## Table of degrees of spin polarisation near the Fermi level, crystals that contain phosphorus

Set: 12 crystals that contain phosphorus. Quantities: degrees of spin polarisation near the Fermi level. Source: LDA calculations in SIESTA. The input structures had been relaxed with PBEsol first. The mean atomic mass was not computed in these runs. It is set by the composition.

| crystal | degree of spin polarisation (%) | mean atomic mass (u) |
|---|---|---|
| Mn3P4 (Immm) | 0.76 | 41.2 |
| SrCo2P2 (I4/mmm) | 6.99 | 53.5 |
| Ti3Mn3InP (Amm2) | 7.54 | 56.8 |
| CaCo2AsP (I4mm) | 16.46 | 52.8 |
| CaCr2AsP (I4mm) | 24.85 | 50.0 |
| CaMn2AsP (I4mm) | 32.74 | 51.2 |
| Mn2PF (R-3m) | 35.73 | 40.0 |
| Mn3Ni2AgP3 (Amm2) | 38.41 | 53.7 |
| FeNiPBr (P3m1) | 40.75 | 56.4 |
| SrCoPO2 (P4/mmm) | 42.10 | 41.9 |
| VNiP (half-Heusler) | 57.55 | 46.9 |
| CsMn2P2 (I4/mmm) | 64.50 | 60.9 |

Sorting by degree of spin polarisation near the Fermi level does not sort the mean atomic mass in any clear way. The degree of spin polarisation near the Fermi level is highest for CsMn2P2 and lowest for Mn3P4. The two values are 64.50 % and 0.76 %.